We calculated band gaps for 7 crystals that contain gallium. The method was PBE0+D3(BJ). The program was the unnamed code. The results are listed below. The structures used here come from an earlier relaxation with PBE. The column of mean atomic mass comes from the chemical formula alone.

| crystal | structure | band gap (eV) | mean atomic mass (u) |
|---|---|---|---|
| Ga3InSb4 | R3m | 0.63 | 101 |
| Ga3InAs4 | R3m | 1.05 | 78 |
| GaCuSe2 | I-42d | 1.75 | 73 |
| AlGaCu2Se4 | I-4 | 2.21 | 67 |
| YSc2Ga3N6 | Cm | 2.68 | 39 |
| Sc2Ga3InN6 | Cm | 2.88 | 41 |
| Sc2AlGa3N6 | Cm | 3.80 | 34 |

The mean atomic masses mostly run against the band gaps. A crystal with a larger band gap usually has a lower mean atomic mass. Sc2Ga3InN6 and YSc2Ga3N6 are one exception to this. The band gap of Sc2Ga3InN6 is larger (2.88 eV against 2.68 eV). Its mean atomic mass is higher (41 u against 39 u).